### Results for yttrium-doped crystals: change in volume per atom, substitution energy and distance to the site's neighbours

The table below lists the change in volume per atom, substitution energy and distance to the site's neighbours of 13 yttrium-doped crystals, calculated with MACE-MPA-0 in MACE.

```
crystal,crystal structure,defect,change in volume (%),substitution energy (eV),mean distance to neighbours (Å)
HfSnO4,Cmmm,"Y-doped, cell of 24 atoms",3.2,2.358,2.2462
Zr3HfO8,P-4m2,"Y-doped, cell of 48 atoms",1.4,1.041,2.2543
LaNdH6,R-3m,"Y-doped, cell of 32 atoms",-1.3,-0.032,2.2906
Cu2ZnSnSe4,I-42m,"Y-doped, cell of 32 atoms",0.6,-2.582,2.7129
Ru,hcp,"Y-doped, cell of 36 atoms",1.9,1.730,2.8014
Hf3Ge2,P4/mbm,"Y-doped, cell of 30 atoms",1.4,0.536,2.8375
Ba3Hf2SnO9,P4/mmm,"Y-doped, cell of 30 atoms",-0.9,-0.198,2.8594
CaLa2S4,I-42d,"Y-doped, cell of 28 atoms",-0.9,0.115,2.9412
ScNi2,cubic Laves,"Y-doped, cell of 24 atoms",1.6,0.396,2.9439
Li3LaMn2,P6/mmm,"Y-doped, cell of 36 atoms",-0.8,0.016,3.0063
Li,bcc,"Y-doped, cell of 54 atoms",1.0,0.691,3.1690
BaSi2,P6/mmm,"Y-doped, cell of 36 atoms",-2.3,0.093,3.3120
LaBi2,Cmce,"Y-doped, cell of 24 atoms",-1.0,0.540,3.4108
```

As a rule, though not without exceptions, a higher substitution energy goes together with a larger change in volume per atom in this table. Compare Y-doped BaSi2 with Y-doped Cu2ZnSnSe4. The substitution energy is 0.093 eV for Y-doped BaSi2 and -2.582 eV for Y-doped Cu2ZnSnSe4, so it is higher for Y-doped BaSi2, yet the change in volume per atom of Y-doped BaSi2, -2.3 %, is smaller than the 0.6 % of Y-doped Cu2ZnSnSe4.